## Worked example: the lattice parameter a and density of states near the Fermi level of crystals of space group P-3m1 that contain nitrogen

The following table gives calculated values for the lattice parameter a and density of states near the Fermi level of 7 crystals of space group P-3m1 that contain nitrogen. The calculations were carried out in VASP with optB86b-vdW. Unlike the other columns, the mean atomic mass does not come from the calculations but from the formula of each crystal.

| crystal | mean atomic mass (u) | a (Å) | DOS within 0.2 eV of the Fermi level (states/eV per atom) |
|---|---|---|---|
| Hf3C2N | 95.58 | 3.252 | 0.2 |
| NbMoN2 | 54.22 | 2.893 | 0.4 |
| Zr3C2N | 51.95 | 3.296 | 0.2 |
| TiMoN2 | 42.96 | 2.850 | 0.3 |
| AlMoN2 | 37.74 | 2.837 | 0.3 |
| Ti3C2N | 30.27 | 3.033 | 0.2 |
| AlBN2 | 16.45 | 2.595 | 0.4 |

The lattice parameter a ranges from 2.595 Å for AlBN2 to 3.296 Å for Zr3C2N. In most cases, a crystal whose density of states near the Fermi level is higher has a lattice parameter a that is smaller. Not every crystal fits this picture. For NbMoN2 the density of states near the Fermi level is 0.4 states/eV per atom, which is higher than the 0.3 states/eV per atom of AlMoN2, but for AlMoN2 the lattice parameter a is 2.837 Å, and that of NbMoN2, 2.893 Å, is larger. Of the crystals in the table, 3 contain carbon. Their mean lattice parameter a is 3.194 Å, whereas the remaining crystals have a mean of 2.794 Å.